What follows is a table of 18 crystals of four elements together with their volume per atom and density, each value calculated with SevenNet-l3i5 in SevenNet 0.13.0.

```
crystal              volume per atom (Å³)  density (g/cm³)
NiIr3Si3Ge (Pm)                      14.3            11.50
Pb8Te3Se3S2 (Pmm2)                   31.9             7.63
TiTaNbC3 (I4mm)                      11.0             8.99
Sr2ZrSi2O8 (P4bm)                    14.9             3.87
CaZnSn2O6 (R3)                       12.9             5.64
Ba2NbRuO6 (P4/mmm)                   13.9             6.75
Mg2SnSe2O2 (Cm)                      22.4             3.79
Co3PtSi3Ge (R3)                      12.2             9.03
La2MgMoO6 (R-3)                      13.0             6.30
SrHf2PbO6 (P-6m2)                    15.8             7.84
Mg2GeSnO6 (Pm)                       11.7             4.75
NaAlSiO4 (P6_3)                      14.4             2.34
YbMg2BiSb (P3m1)                     29.6             6.19
Al4Fe2CoRh (P4/mmm)                  12.3             6.43
NbWCN (Fdd2)                         10.9            11.51
Mg3ZnSi4N8 (R-3m)                     8.7             4.33
Sc2TlAs2P (P-6m2)                    26.9             4.90
Ti2Nb3VN6 (P3m1)                     10.2             6.92
```

The values for density and volume per atom appear unrelated in this table. In this workflow the density is obtained as the mean atomic mass over the volume per atom. When the mass is given in u and the volume in Å³, a factor of 1.6605 converts the result to g/cm³.

The largest volume per atom in this set belongs to Pb8Te3Se3S2 (31.9 Å³), and the smallest volume per atom belongs to Mg3ZnSi4N8 (8.7 Å³). The 3 crystals that contain nitrogen have a mean volume per atom of 9.9 Å³, while the remaining crystals average 17.1 Å³.